The following table gives calculated values of band gap, electron affinity and mean nearest-neighbour distance for 6 films that contain copper. All values were obtained with r2SCAN in the unnamed code.

| crystal | crystal structure | film | band gap (eV) | electron affinity (eV) | mean nearest-neighbour distance (Å) |
|---|---|---|---|---|---|
| CuWO4(010) | P2/c | 11.0 Å | 0.356 | 7.3 | 1.84 |
| InCuO2(11-20) | R-3m | 10.1 Å | 0.483 | 4.0 | 1.90 |
| ScInCu2O4(11-20) | P-3m1 | 6.5 Å | 0.836 | 3.7 | 1.87 |
| Al2CuAgTe4(100) | I-42m | 12.1 Å | 0.971 | 4.3 | 2.57 |
| Sr2ZnCu2S2O2(100) | I4/mmm | 7.9 Å | 1.096 | 3.1 | 2.23 |
| CuI(110) | zinc blende | 14.8 Å | 1.933 | 2.9 | 2.57 |

CuI(110) stands at the upper end of the range, with a band gap of 1.933 eV, and CuWO4(010) at the lower end, with 0.356 eV. As a rule, though with some exceptions, the crystals with a larger band gap are also those with a larger mean nearest-neighbour distance. ScInCu2O4(11-20) departs from this tendency. Its band gap is larger than that of InCuO2(11-20) (0.836 eV against 0.483 eV), yet its mean nearest-neighbour distance is smaller (1.87 Å against 1.90 Å).